The mean nearest-neighbour distance and surface energy below were calculated for 12 films with (10-10) faces with EAM, using LAMMPS 22 Jul 2025.

| crystal | crystal structure | film | mean nearest-neighbour distance (Å) | surface energy (J/m²) |
|---|---|---|---|---|
| Mg(10-10) | hcp | 5.5 Å | 3.101 | 0.379 |
| AlAg(10-10) | R-3m | 5.9 Å | 2.773 | 1.113 |
| Al2Cu(10-10) | P-3m1 | 7.4 Å | 2.632 | 1.278 |
| W2Mo(10-10) | P-3m1 | 11.5 Å | 2.690 | 2.987 |
| Cu2Ag(10-10) | P-3m1 | 7.0 Å | 2.543 | 1.142 |
| Ru(10-10) | hcp | 11.6 Å | 2.649 | 2.932 |
| Mg5Pb(10-10) | P-62m | 19.3 Å | 3.196 | 0.452 |
| Cu5W(10-10) | P6_322 | 7.8 Å | 2.491 | 2.060 |
| AuPd(10-10) | R-3m | 5.7 Å | 2.711 | 1.377 |
| Ni(10-10) | hcp | 10.8 Å | 2.478 | 1.865 |
| FeNi(10-10) | R-3m | 5.1 Å | 2.463 | 1.833 |
| Al(10-10) | hcp | 19.7 Å | 2.811 | 0.899 |

Mean nearest-neighbour distance ranges from 2.463 Å for FeNi(10-10) to 3.196 Å for Mg5Pb(10-10). The surface energy is mostly lower where the mean nearest-neighbour distance is larger.

Against this tendency, the mean nearest-neighbour distance of W2Mo(10-10) exceeds that of FeNi(10-10) (2.690 Å against 2.463 Å), while its surface energy is higher: 2.987 J/m² against 1.833 J/m². A further exception is Ru(10-10) against Cu2Ag(10-10): its mean nearest-neighbour distance is larger (2.649 Å against 2.543 Å), but its surface energy is higher (2.932 J/m² against 1.142 J/m²). Mean nearest-neighbour distance barely separates Al2Cu(10-10) from Ru(10-10) (2.632 Å, 2.649 Å). Surface energy does: 1.278 J/m² against 2.932 J/m².